# Calculated elastic constant C33 and Poisson's ratio of crystals that contain manganese

The table lists the elastic constant C33 and Poisson's ratio of 11 crystals that contain manganese, calculated with MACE-MPA-0 in MACE 0.3.16. These results do not establish that every crystal listed can be made. Some of the crystals exist only on paper.

| crystal | C33 (GPa) | Poisson's ratio |
|---|---|---|
| MnCdO2 (R3m) | 141.02 | 0.41 |
| V7Mn (I4/mmm) | 335.02 | 0.37 |
| Mn5CuSe6 (R-3) | 94.31 | 0.35 |
| MnAl2Mo3 (P4mm) | 231.62 | 0.32 |
| MnFeNi3Pt3 (P-4m2) | 310.83 | 0.31 |
| Ti2MnAl2FePd2 (P-4m2) | 176.34 | 0.30 |
| Mn2TeSe (P-6m2) | 71.88 | 0.28 |
| Mn2AlGaPb2 (P4mm) | 45.31 | 0.26 |
| Li2MnCoP2 (P-4m2) | 84.80 | 0.24 |
| MnFeCo (I4mm) | 148.38 | 0.21 |
| MnFe2 (P-3m1) | 308.32 | 0.21 |

No trend linking elastic constant C33 to Poisson's ratio is evident in the data. The 4 crystals that contain iron have a mean elastic constant C33 of 235.97 GPa, the remaining ones 143.42 GPa.